Results for crystals of space group P2_1/m: density, shear modulus and minimum optical phonon frequency

The table below lists the density, shear modulus and minimum optical phonon frequency of 18 crystals of space group P2_1/m, calculated with MACE-MPA-0 in MACE.

| crystal | density (g/cm³) | shear modulus (GPa) | min. optical phonon at Γ (cm⁻¹) |
|---|---|---|---|
| SiSn2Pb | 5.939 | 9 | 23.28 |
| Pb2SeS | 7.588 | 23 | 22.96 |
| NiCuAgSn | 9.338 | 27 | 50.77 |
| MnZnPd4 | 10.002 | 46 | 57.12 |
| ZnAl2Ni | 5.247 | 46 | 88.30 |
| AgMo | 10.028 | 48 | 84.62 |
| Ge2SnN4 | 5.392 | 51 | 78.11 |
| ZrHfCuP | 9.077 | 82 | 91.26 |
| HfTiSiGe | 8.201 | 88 | 102.68 |
| Zr2NiPtSi2 | 8.578 | 90 | 89.85 |
| PtIrSi2 | 12.378 | 91 | 54.13 |
| ZrTiSi2 | 4.965 | 94 | 132.84 |
| TiTaSi2 | 7.895 | 94 | 106.66 |
| TiVSi2 | 4.654 | 96 | 135.03 |
| Nb2NiPtSi2 | 9.492 | 101 | 95.39 |
| ZrHfSi2 | 7.812 | 103 | 91.91 |
| Ta2NiPtSi2 | 13.045 | 105 | 89.84 |
| ZrHfCN | 10.003 | 176 | 108.95 |

At 176 GPa, the shear modulus of ZrHfCN is the highest in the set. At the other end, SiSn2Pb has a shear modulus of 9 GPa. There is a broad tendency for a higher minimum optical phonon frequency to go with a higher shear modulus. HfTiSiGe and Ta2NiPtSi2 go against this tendency. HfTiSiGe has the higher minimum optical phonon frequency (102.68 cm⁻¹ against 89.84 cm⁻¹), yet its shear modulus is lower (88 GPa against 105 GPa). For the 3 entries that contain tin, the mean shear modulus comes to 29 GPa. For all other entries it is 86 GPa.